**Films that contain oxygen: computed mean nearest-neighbour distance and net spin moment per atom**

We calculate the mean nearest-neighbour distance and net spin moment per atom of 7 films that contain oxygen with PBEsol, using Quantum ESPRESSO, and collect the results in the table below.

| crystal | crystal structure | film | mean nearest-neighbour distance (Å) | net moment per atom (μB) |
|---|---|---|---|---|
| MgCo3O4(100) | C2/m | 9.5 Å | 1.96 | 1.1 |
| VCrO4(110) | Cmcm | 13.8 Å | 1.74 | 0.5 |
| Mo3S2O4(111) | – | 8 Å, S at the surface | 2.16 | 0.2 |
| CoPtO2(11-20) | R-3m | 7.0 Å | 1.88 | 0.2 |
| VGeO4(100) | Cmmm | 6.3 Å | 1.81 | 0.2 |
| CoPdO2(11-20) | R-3m | 8.4 Å | 1.88 | 0.1 |
| MoO2(100) | P4_2/mnm | 6.9 Å | 1.92 | 0.1 |

We find no clear connection between the mean nearest-neighbour distance and the net spin moment per atom here. Among the crystals, Mo3S2O4(111) reaches the largest mean nearest-neighbour distance with 2.16 Å, while VCrO4(110) shows the smallest mean nearest-neighbour distance with 1.74 Å.